**Computed ionisation energy, mean nearest-neighbour distance and electron affinity for films that contain silicon**

The table lists ionisation energy, mean nearest-neighbour distance and electron affinity for 12 films that contain silicon, all calculated with r2SCAN in VASP 6.6.1.

```
crystal         crystal structure    film  ionisation energy (eV)  mean nearest-neighbour distance (Å)  electron affinity (eV)
BaMgSi(100)                P4/nmm   9.2 Å                    2.48                               2.9118                    2.36
K2PtSi2(11-20)              P-3m1   5.7 Å                    2.99                               2.6059                    2.50
NaAlSi(100)                P4/nmm   8.2 Å                    3.42                               2.6893                    3.19
HfSiC2(11-20)                 R3m   4.9 Å                    3.77                               1.9213                    3.55
TiSiC2(11-20)                P3m1   4.9 Å                    4.29                               1.8652                    3.71
SiC(100)                     C2/m  10.0 Å                    4.35                               1.7241                    3.38
Cu2SiSeS2(010)               Imm2   5.5 Å                    4.89                               2.1730                    4.04
AlSiP3(001)                  Pnma  12.1 Å                    5.33                               2.2404                    4.67
NiSi2P3(100)                 Imm2   7.0 Å                    5.49                               2.2028                    5.38
ZnSiN2(100)                Pna2_1   7.9 Å                    5.69                               1.7426                    3.25
TiSiO4(010)                  Cmmm   9.4 Å                    7.64                               1.8169                    6.67
SiO2(110)                   I-42d   8.8 Å                    8.44                               1.5829                    4.12
```

Crystals with a larger electron affinity mostly have a higher ionisation energy as well, though not without exceptions. Compare TiSiC2(11-20) with ZnSiN2(100): TiSiC2(11-20) has the larger electron affinity, 3.71 eV against 3.25 eV, and still its ionisation energy (4.29 eV) is lower than that of ZnSiN2(100) (5.69 eV).